A comparison of density, minimum optical phonon frequency and elastic constant C13 across crystals of space group P-6m2 that contain sulfur

Listed below are the density, minimum optical phonon frequency and elastic constant C13 of 6 crystals of space group P-6m2 that contain sulfur, each of them calculated at the PET-OMAD-S level with UPET.

| crystal | density (g/cm³) | min. optical phonon at Γ (cm⁻¹) | C13 (GPa) |
|---|---|---|---|
| Nb4PC2S | 7.120 | 99.95 | 156.27 |
| Cs2GeCS | 4.990 | 23.44 | 3.12 |
| AuBiS2 | 7.193 | 50.19 | 49.20 |
| Na2ZrWS4 | 5.146 | 41.27 | 36.74 |
| Ba2Ag2CS | 6.417 | 58.58 | 33.40 |
| Al4SbPS3 | 3.230 | 24.86 | 38.84 |

Looking across the table, the minimum optical phonon frequency is mostly higher where the density is higher, even if this does not hold for every pair of crystals. An exception can be seen in Cs2GeCS compared with Al4SbPS3, since Cs2GeCS has a higher density (4.990 g/cm³ as opposed to 3.230 g/cm³) but a lower minimum optical phonon frequency (23.44 cm⁻¹ as opposed to 24.86 cm⁻¹). A close match in density does not guarantee a similar minimum optical phonon frequency: Nb4PC2S and AuBiS2, with 7.120 g/cm³ and 7.193 g/cm³, have a minimum optical phonon frequency of 99.95 cm⁻¹ and 50.19 cm⁻¹ respectively.